# Substitution energy and gap between filled and empty levels of point defects in crystals that contain niobium

Below are 9 point defects in crystals that contain niobium. For each one the table gives the substitution energy and gap between filled and empty levels, as calculated with HSE06 in the unnamed code.

<table>
<tr><th>crystal</th><th>crystal structure</th><th>defect</th><th>substitution energy (eV)</th><th>gap between filled and empty levels (eV)</th></tr>
<tr><td>LiNb3O8</td><td>Cmcm</td><td>Pt-doped, cell of 48 atoms</td><td>5.2</td><td>0.0</td></tr>
<tr><td>KNbO3</td><td>Amm2</td><td>Sr-doped, cell of 30 atoms</td><td>−2.0</td><td>0.0</td></tr>
<tr><td>Nb2FePtSn2</td><td>I-42d</td><td>P-doped, cell of 24 atoms</td><td>0.3</td><td>0.0</td></tr>
<tr><td>NbBr2O</td><td>–</td><td>Sb-doped, sheet, cell of 32 atoms</td><td>4.5</td><td>1.2</td></tr>
<tr><td>LiNbO3</td><td>R-3</td><td>P-doped, cell of 40 atoms</td><td>6.4</td><td>1.9</td></tr>
<tr><td>Nb2O5</td><td>C2/c</td><td>Zr-doped, cell of 28 atoms</td><td>0.6</td><td>2.0</td></tr>
<tr><td>LiNbO2</td><td>P6_3/mmc</td><td>Se-doped, cell of 32 atoms</td><td>5.0</td><td>2.1</td></tr>
<tr><td>NbGaO4</td><td>C2/m</td><td>S-doped, cell of 36 atoms</td><td>4.2</td><td>3.8</td></tr>
<tr><td>ScNbO4</td><td>P2/c</td><td>La-doped, cell of 24 atoms</td><td>0.7</td><td>5.1</td></tr>
</table>

No clear pattern connects gap between filled and empty levels with substitution energy across the table. The defects here carry no charge. Energies are given for atoms exchanged with the pure elements.